The table lists change in volume per atom and distance to the site's neighbours for 8 selenium-doped crystals, calculated with PBE+D3 in CP2K.

```
crystal	crystal structure	defect	change in volume (%)	mean distance to neighbours (Å)
BiSbTe2	P3m1	Se-doped, cell of 36 atoms	-0.929	2.890
AlInSbAs	R3m	Se-doped, cell of 28 atoms	1.131	2.731
Cd2PCl	R3m	Se-doped, +2.4% biaxial strain in the (0001) plane, cell of 28 atoms	0.707	2.696
Cu3AsS4	Pmn2_1	Se-doped, cell of 32 atoms	1.056	2.398
AlInSbP	R3m	Se-doped, cell of 28 atoms	2.049	2.743
Al2AsP	R3m	Se-doped, +1.5% biaxial strain in the (0001) plane, cell of 28 atoms	-0.301	2.551
Ga3Sb2As	I-4m2	Se-doped, cell of 30 atoms	1.171	2.646
AlGa2Sb2As	Imm2	Se-doped, cell of 30 atoms	-0.225	2.614
```

Of all entries, Se-doped AlInSbP reaches the largest change in volume per atom, 2.049 %, while Se-doped BiSbTe2 has the smallest change in volume per atom, -0.929 %. No consistent trend links change in volume per atom and distance to the site's neighbours in these data.